Crystals of space group R3m: Debye temperature, elastic constant C13 and longitudinal speed of sound

For 10 crystals of space group R3m, the Debye temperature, elastic constant C13 and longitudinal speed of sound were calculated with SevenNet-0 using SevenNet 0.13.0, and the results are collected in the table below. The column for mean atomic mass follows from each formula alone and is independent of the calculations.

```json
[
  {"crystal": "ZnSiN2", "mean atomic mass (u)": 30.37, "elastic Debye temperature (K)": 612.82, "C13 (GPa)": 105, "longitudinal speed of sound (km/s)": 7.8},
  {"crystal": "TiMo2Si2C5", "mean atomic mass (u)": 35.60, "elastic Debye temperature (K)": 401.76, "C13 (GPa)": 201, "longitudinal speed of sound (km/s)": 7.3},
  {"crystal": "ZrMoCN", "mean atomic mass (u)": 53.30, "elastic Debye temperature (K)": 372.42, "C13 (GPa)": 175, "longitudinal speed of sound (km/s)": 6.0},
  {"crystal": "HfTaVC2", "mean atomic mass (u)": 86.88, "elastic Debye temperature (K)": 354.82, "C13 (GPa)": 198, "longitudinal speed of sound (km/s)": 5.4},
  {"crystal": "TaNbC", "mean atomic mass (u)": 95.29, "elastic Debye temperature (K)": 338.67, "C13 (GPa)": 188, "longitudinal speed of sound (km/s)": 5.4},
  {"crystal": "SrCaNF", "mean atomic mass (u)": 40.18, "elastic Debye temperature (K)": 332.62, "C13 (GPa)": 31, "longitudinal speed of sound (km/s)": 5.0},
  {"crystal": "Zn4CdO5", "mean atomic mass (u)": 45.39, "elastic Debye temperature (K)": 329.26, "C13 (GPa)": 87, "longitudinal speed of sound (km/s)": 5.3},
  {"crystal": "Cu3AgPt", "mean atomic mass (u)": 98.72, "elastic Debye temperature (K)": 255.50, "C13 (GPa)": 91, "longitudinal speed of sound (km/s)": 4.1},
  {"crystal": "Ga5SbP2N2", "mean atomic mass (u)": 56.03, "elastic Debye temperature (K)": 224.08, "C13 (GPa)": 46, "longitudinal speed of sound (km/s)": 4.1},
  {"crystal": "In4CdSb4S", "mean atomic mass (u)": 109.08, "elastic Debye temperature (K)": 153.08, "C13 (GPa)": 27, "longitudinal speed of sound (km/s)": 3.2}
]
```

At 612.82 K, the Debye temperature of ZnSiN2 exceeds that of every other entry, and at 153.08 K, the Debye temperature of In4CdSb4S is below all the rest. The Debye temperature and the longitudinal speed of sound broadly rise together: entries whose Debye temperature is higher mostly have a longitudinal speed of sound that is higher too. SrCaNF and Zn4CdO5 illustrate an exception: the Debye temperature of SrCaNF (332.62 K) is higher than that of Zn4CdO5 (329.26 K), but the longitudinal speed of sound of SrCaNF (5.0 km/s) is lower than that of Zn4CdO5 (5.3 km/s).